This table gives calculated density and volume per atom for 10 crystals that contain silver. The method is SevenNet-l3i5, and the calculations were done in SevenNet.

| crystal | structure | density (g/cm³) | volume per atom (Å³) |
|---|---|---|---|
| Al4AgAu3O8 | Imm2 | 8.4 | 11.530 |
| NiCu4Ag3 | Cm | 9.3 | 14.160 |
| InAgSO | P2/m | 6.1 | 18.345 |
| HfAgS2 | R3m | 7.5 | 19.520 |
| CuAgO2 | C2/m | 6.6 | 12.793 |
| AgAu | P4/mmm | 14.0 | 18.040 |
| AlCo2Ag2P | P3m1 | 7.4 | 14.682 |
| In2Ag2Au3Sn3 | Pm | 9.9 | 23.462 |
| AlGa2Ag3S6 | P31m | 4.9 | 19.347 |
| ScZr2AgO6 | I-42m | 5.5 | 12.977 |

In2Ag2Au3Sn3 has the largest volume per atom in the table, 23.462 Å³. The smallest volume per atom belongs to Al4AgAu3O8, at 11.530 Å³. Knowing the volume per atom of a crystal here says little about its density. Density equals mean atomic mass over volume per atom. In u and Å³, the conversion to g/cm³ is a factor of 1.6605. Of the crystals listed, 4 contain oxygen. Their mean volume per atom is 13.911 Å³, while the remaining crystals average 18.202 Å³. InAgSO and AgAu have nearly the same volume per atom, 18.345 Å³ and 18.040 Å³, but clearly different densities: 6.1 g/cm³ and 14.0 g/cm³.